**Calculated net spin moments per atom of crystals of space group P-6m2 that contain carbon**

The table lists the net spin moments per atom of 12 crystals of space group P-6m2 that contain carbon, calculated with PBE in Quantum ESPRESSO. The mean atomic mass is not a calculated result. It follows from the chemical formula.

| crystal | mean atomic mass (u) | net moment per atom (μB) |
|---|---|---|
| MnBC | 26 | 1.17 |
| CrFeCN | 33 | 0.71 |
| CoBC | 27 | 0.56 |
| CrFeC2 | 33 | 0.54 |
| Ca3VAs2C | 48 | 0.33 |
| ZrTi6CrC4 | 40 | 0.20 |
| Ti6NbCrC4 | 40 | 0.18 |
| Ti6CrAlC4 | 35 | 0.18 |
| Ti6CrSiC4 | 35 | 0.18 |
| NbVC2 | 42 | 0.16 |
| Ca3TiP2C | 35 | 0.00 |
| Ca3TiAs2C | 47 | 0.00 |

For the 6 crystals that contain titanium, the mean net spin moment per atom is 0.12 μB, compared with 0.58 μB for the others. The net spin moment per atom and the mean atomic mass tend to move in opposite directions. Where the net spin moment per atom is larger, the mean atomic mass is mostly lower. One exception is Ca3VAs2C against Ca3TiP2C: Ca3VAs2C has the larger net spin moment per atom (0.33 μB against 0.00 μB), yet its mean atomic mass is higher (48 u against 35 u).